## Density and band gap of crystals of space group R-3m

The density and band gap reported here for 15 crystals of space group R-3m are calculated values. I obtained them with PBEsol+D3(BJ), as implemented in GPAW 26.7.0, and list them in the table.

\begin{tabular}{lrr}
\hline
crystal & density (g/cm³) & band gap (eV) \\
\hline
LiHF2 & 2.3 & 8.14 \\
KLaS2 & 3.7 & 2.44 \\
B6Sb & 4.4 & 2.15 \\
Ca2IN & 4.3 & 2.10 \\
Mg2SeS & 3.7 & 2.00 \\
NaICl2 & 3.4 & 1.89 \\
NaInS2 & 4.2 & 1.82 \\
AgHF2 & 4.5 & 1.37 \\
CdPbS2 & 7.3 & 0.61 \\
Sb2Te3 & 7.0 & 0.00 \\
ZnPbS2 & 7.1 & 0.00 \\
InSb & 7.5 & 0.00 \\
NaInH4 & 3.7 & 0.00 \\
Zn & 8.1 & 0.00 \\
Sb2Se3 & 6.4 & 0.00 \\
\hline
\end{tabular}

Averaged over the 3 crystals that contain hydrogen, the band gap is 3.17 eV. For the other crystals the mean is 1.08 eV. I observe a general tendency for the band gap to be smaller in crystals whose density is higher, with some exceptions. I find a departure from this tendency in AgHF2 and NaInH4. The density is 4.5 g/cm³ for AgHF2 and 3.7 g/cm³ for NaInH4, so it is higher for AgHF2, yet the band gap of AgHF2, 1.37 eV, is larger than the 0.00 eV of NaInH4. I also find the opposite behaviour for B6Sb and NaICl2, where the higher density belongs to B6Sb (4.4 g/cm³, compared with 3.4 g/cm³ for NaICl2) but the band gap of B6Sb, 2.15 eV, is larger than the 1.89 eV obtained for NaICl2.